### Record of work function and surface energy for films with (11-20) faces

Below: work function and surface energy for 11 films with (11-20) faces, as calculated with PBEsol in SIESTA.

| crystal | crystal structure | film | work function (eV) | surface energy (J/m²) |
|---|---|---|---|---|
| Sc2In(11-20) | P6_3/mmc | 7.5 Å | 3.390 | 1.4 |
| TiNbCN(11-20) | R3m | 7.6 Å | 3.341 | 3.3 |
| ZrNbCN(11-20) | R3m | 6.4 Å | 3.233 | 3.2 |
| FePdSi4(11-20) | R-3m | 5.6 Å | 4.763 | 1.7 |
| ZrMoN2(11-20) | P-6m2 | 5.9 Å | 3.304 | 2.5 |
| Co2RhRu2(11-20) | R3m | 6.5 Å | 4.314 | 3.1 |
| NiTeSe(11-20) | P3m1 | 3.7 Å | 4.410 | 0.7 |
| MnTe(11-20) | NiAs type | 6.2 Å | 4.319 | 0.8 |
| CoPtO2(11-20) | R-3m | 8.4 Å | 4.584 | 2.0 |
| Al2BiAs(11-20) | R3m | 6.4 Å | 4.619 | 0.6 |
| CoCuAg(11-20) | P3m1 | 4.0 Å | 4.298 | 1.8 |

Of the crystals in the table, TiNbCN(11-20) had the highest surface energy (3.3 J/m²) and Al2BiAs(11-20) the lowest surface energy (0.6 J/m²). A higher surface energy tended to go with a smaller work function in this table. One case ran the other way: FePdSi4(11-20), with the higher surface energy (1.7 J/m² against 0.7 J/m² for NiTeSe(11-20)), had a work function of 4.763 eV, larger than the 4.410 eV of NiTeSe(11-20). Averaged over the 3 crystals that contain nitrogen, the surface energy was 3.0 J/m², against 1.5 J/m² for the rest.